# Elastic constant C11 and estimated Vickers hardness of crystals that contain antimony

VASP 6.6.1 calculations with LDA provided the elastic constant C11 and estimated Vickers hardness of the 21 crystals that contain antimony in the table.

| crystal | C11 (GPa) | estimated Vickers hardness (GPa) |
|---|---|---|
| In4Sb2AsP (I-4) | 77 | 4 |
| InAlSb2 (P-4m2) | 91 | 4 |
| In5SbAs2P2 (I-4m2) | 104 | 4 |
| GaAlSb2 (P-4m2) | 104 | 5 |
| Al3Sb2As (I-4m2) | 111 | 5 |
| Al2SbAs (P3m1) | 111 | 5 |
| Al2SbAs (P-4m2) | 117 | 5 |
| Ga2SbAs (P-4m2) | 111 | 5 |
| AlGaSbAs (P3m1) | 118 | 5 |
| Al2GaSbAs2 (P3m1) | 117 | 5 |
| Al4Sb2AsP (I-4) | 101 | 5 |
| Al3SbAsP (P3m1) | 126 | 6 |
| Al2GaSbP2 (P3m1) | 126 | 6 |
| Al3SbP2 (P3m1) | 134 | 6 |
| Ga4Sb2AsP (I-4) | 107 | 6 |
| Ga3SbAsP (P3m1) | 129 | 6 |
| Ga5SbAs2P2 (I-4m2) | 146 | 7 |
| GaB2SbAs2 (P3m1) | 203 | 11 |
| B6Sb5As (P3m1) | 247 | 14 |
| B6Sb5P (P3m1) | 248 | 14 |
| B3SbAsP (P3m1) | 302 | 18 |

The elastic constant C11 ranges from 77 GPa for In4Sb2AsP to 302 GPa for B3SbAsP. Crystals with a higher elastic constant C11 generally have a higher estimated Vickers hardness as well.

AlGaSbAs and Ga4Sb2AsP are one exception. AlGaSbAs has the higher elastic constant C11 of the two, 118 GPa compared with 107 GPa, while its estimated Vickers hardness, 5 GPa, is lower than that of Ga4Sb2AsP, 6 GPa. Among the crystals, the 4 that contain boron average 250 GPa in elastic constant C11, against 114 GPa for the remainder. In the series Al4Sb2AsP 101 GPa, Ga4Sb2AsP 107 GPa, In4Sb2AsP 77 GPa, in which one element is replaced by the next member of its group, the elastic constant C11 does not change monotonically.